# Crystals that contain lutetium, calculated density and net spin moment per atom

Below are density and net spin moment per atom of 15 crystals that contain lutetium. We calculated them with the unnamed plane-wave code at the PBEsol level.

| crystal | structure | density (g/cm³) | net moment per atom (μB) |
|---|---|---|---|
| LuVCd | Fmm2 | 9.2 | 0.000 |
| LuMoO4 | Cmmm | 7.5 | 0.167 |
| DyLuZn17 | R3m | 8.4 | 0.248 |
| LuCoRh | Imma | 12.2 | 0.199 |
| LuMnRh2 | Heusler | 11.5 | 1.095 |
| LuVAg | I4mm | 9.7 | 0.000 |
| LuScMn4O8 | C2/m | 5.7 | 1.274 |
| LuScFe4O8 | C2/m | 5.8 | 1.286 |
| GdLu4Y3O12 | Pm | 8.2 | 0.350 |
| Lu2FeCoC2 | Pmmm | 9.8 | 0.243 |
| Lu2Fe3Ru3Si4 | P2/m | 9.0 | 0.344 |
| LuVIn | Fmm2 | 9.2 | 0.000 |
| LuMnCo | Imma | 11.3 | 0.446 |
| LuCrAsS | P4/nmm | 7.3 | 0.000 |
| LuCo2 | cubic Laves | 11.6 | 0.596 |

LuMnRh2 and LuMnCo have nearly the same density, 11.5 g/cm³ and 11.3 g/cm³. Their net spin moment per atom differs clearly: 1.095 μB against 0.446 μB. The table shows no clear link between density and net spin moment per atom. The mean net spin moment per atom is 0.938 μB for the 3 crystals that contain manganese. It is 0.286 μB for all other entries. Whether each of these crystals can be made is an open question here. These calculations do not answer it. Some have never been made.